# Net spin moment per atom and Fermi velocity of crystals that contain platinum

For 9 crystals that contain platinum, the net spin moment per atom and Fermi velocity given below were obtained from WC calculations carried out in FLEUR. The crystal structures used here had previously been relaxed with PBEsol.

| crystal | net moment per atom (μB) | mean Fermi velocity (×10⁵ m/s) |
|---|---|---|
| MnPt (CsCl type) | 2.22 | 5.63 |
| FePt (CsCl type) | 1.69 | 3.24 |
| Fe2PdPt (Pmmm) | 1.61 | 4.53 |
| FeCo2Pt (P4/mmm) | 1.58 | 3.20 |
| FeCoPtRh (Pmmm) | 1.29 | 2.90 |
| HoPtBi (half-Heusler) | 1.26 | 0.33 |
| Co2PtRh (P2/m) | 1.14 | 2.42 |
| MnFeCoPt (Pmmm) | 1.02 | 2.58 |
| CoNiPt2 (P3m1) | 0.80 | 3.21 |

A larger net spin moment per atom is, for most entries, accompanied by a higher Fermi velocity. HoPtBi and CoNiPt2 run counter to this tendency. With 1.26 μB, HoPtBi has a larger net spin moment per atom than CoNiPt2 with 0.80 μB, but a lower Fermi velocity: 0.33 ×10⁵ m/s compared with 3.21 ×10⁵ m/s. Among these crystals, MnPt has the highest Fermi velocity (5.63 ×10⁵ m/s) and HoPtBi the lowest Fermi velocity (0.33 ×10⁵ m/s).